**Calculated minimum direct gap, Debye temperature and elastic constant C11 of crystals that contain tellurium**

Each row of the table below is one of 17 crystals that contain tellurium. The columns give the minimum direct gap, Debye temperature and elastic constant C11, which we calculated with WC in SIESTA.

| crystal | minimum direct gap (eV) | elastic Debye temperature (K) | C11 (GPa) |
|---|---|---|---|
| ZrRuTe (half-Heusler) | 1.2 | 334.24 | 246.49 |
| HfRuTe (half-Heusler) | 0.3 | 286.95 | 241.57 |
| Ga3CuP2Te2 (P-4m2) | 0.3 | 282.52 | 118.26 |
| Zn3TeS2 (I-4m2) | 1.2 | 270.90 | 109.18 |
| MgTe (NiAs type) | 1.9 | 249.83 | 80.28 |
| Zn2TeSe (R3m) | 0.5 | 231.39 | 91.68 |
| GaCuTe2 (I-42d) | 0.3 | 230.43 | 76.58 |
| ZnTe (zinc blende) | 1.2 | 219.36 | 72.82 |
| Mg2TeSe (R3m) | 1.7 | 205.94 | 62.99 |
| LuTeF (R-3m) | 0.7 | 202.84 | 107.27 |
| Pb3Te2S (P-3m1) | 0.6 | 197.65 | 87.51 |
| PtTeS (F-43m) | 0.8 | 187.23 | 68.60 |
| PbTe (rock salt) | 0.7 | 184.48 | 131.84 |
| Cd3TeS2 (I-4m2) | 0.6 | 182.72 | 83.11 |
| MgTe (wurtzite) | 2.5 | 176.33 | 51.88 |
| Hg3PbTe4 (P-43m) | 1.0 | 105.37 | 55.80 |
| Cd3PbTe4 (P-43m) | 1.4 | 72.31 | 49.11 |

As a rule, a higher elastic constant C11 went along with a higher Debye temperature in this table. The rule was a tendency, and it had exceptions. The trend did not hold for every pair. PbTe had the higher elastic constant C11 (131.84 GPa against 80.28 GPa), yet its Debye temperature (184.48 K) was lower than that of MgTe (NiAs type) (249.83 K). The highest Debye temperature in the table belonged to ZrRuTe, with 334.24 K, and the lowest to Cd3PbTe4, with 72.31 K.